Crystals of space group Pmmm: formation energy, density of states near the Fermi level and volume per atom

This memo covers 8 crystals of space group Pmmm. Their formation energy, density of states near the Fermi level and volume per atom were calculated with SIESTA 5.4.2 using WC, and the results are tabulated below.

```
crystal,formation energy (eV/atom),DOS within 0.2 eV of the Fermi level (states/eV per atom),volume per atom (Å³)
Ti3TaSi4,-0.53,0.58,14.6
ZrVPd2Si4,-0.53,0.53,14.4
ZrTi2MoSi4,-0.47,0.52,15.2
TiTaSiGe,-0.38,0.48,15.6
ZrTi3Si4,-0.59,0.56,15.2
Ti3TaSi2Ge2,-0.46,0.61,15.4
Na6CS,0.09,0.30,26.7
HfTi3Si4,-0.57,0.54,15.0
```

There is a general tendency for the formation energy to be higher where the volume per atom is larger. This does not hold for every pair. ZrTi3Si4 has the larger volume per atom (15.2 Å³ against 14.6 Å³ for Ti3TaSi4), yet its formation energy is lower: -0.59 eV/atom against -0.53 eV/atom. Of the crystals listed, Na6CS has the largest volume per atom (26.7 Å³) and ZrVPd2Si4 the smallest (14.4 Å³). Whether each of these crystals can actually be prepared is not shown by such calculations, and some of them are purely hypothetical.